**Progress table: distance to the site's neighbours, maximum atomic spin moment and change in volume per atom of antimony-doped crystals**

This report covers 12 antimony-doped crystals. For each of them I calculated the distance to the site's neighbours, maximum atomic spin moment and change in volume per atom with PBEsol in VASP 6.6.1, and the table gives the values.

| crystal | crystal structure | defect | mean distance to neighbours (Å) | max. spin moment of an atom (μB) | change in volume (%) |
|---|---|---|---|---|---|
| ZrNi4Sn | F-43m | Sb-doped, cell of 24 atoms | 2.88 | 0.113 | 0.2 |
| CaPbF4 | R-3m | Sb-doped, −1% biaxial strain in the (0001) plane, cell of 24 atoms | 2.50 | 0.349 | 0.3 |
| Hg3Te2Br2 | I2_13 | Sb-doped, cell of 28 atoms | 2.69 | 0.191 | 2.0 |
| MnAlGe | P4/nmm | Sb-doped, cell of 24 atoms | 2.72 | 1.835 | 2.1 |
| Al2Se3 | R3 | Sb-doped, cell of 40 atoms | 2.64 | 0.072 | 2.1 |
| MnGeO3 | R-3 | Sb-doped, cell of 40 atoms | 2.13 | 4.384 | 2.6 |
| In2Si2O7 | C2/m | Sb-doped, cell of 33 atoms | 1.96 | 0.168 | 2.7 |
| Li4GeO4 | Cmcm | Sb-doped, cell of 36 atoms | 1.99 | 0.200 | 3.0 |
| BaTiB2O6 | R-3 | Sb-doped, cell of 40 atoms | 2.09 | 0.255 | 3.2 |
| SiGe2SnO8 | C2 | Sb-doped, cell of 24 atoms | 1.99 | 0.216 | 4.2 |
| SiGeO4 | C222_1 | Sb-doped, cell of 24 atoms | 1.98 | 0.213 | 5.4 |
| MgO | rock salt | Sb-doped, cell of 32 atoms | 2.31 | 0.191 | 6.7 |

As far as these results go, there is no clear link between change in volume per atom and maximum atomic spin moment. I find the largest maximum atomic spin moment for Sb-doped MnGeO3, at 4.384 μB, and the smallest maximum atomic spin moment for Sb-doped Al2Se3, at 0.072 μB. The mean maximum atomic spin moment differs between the two groups, at 1.370 μB for the 5 crystals that contain germanium and 0.191 μB for all others.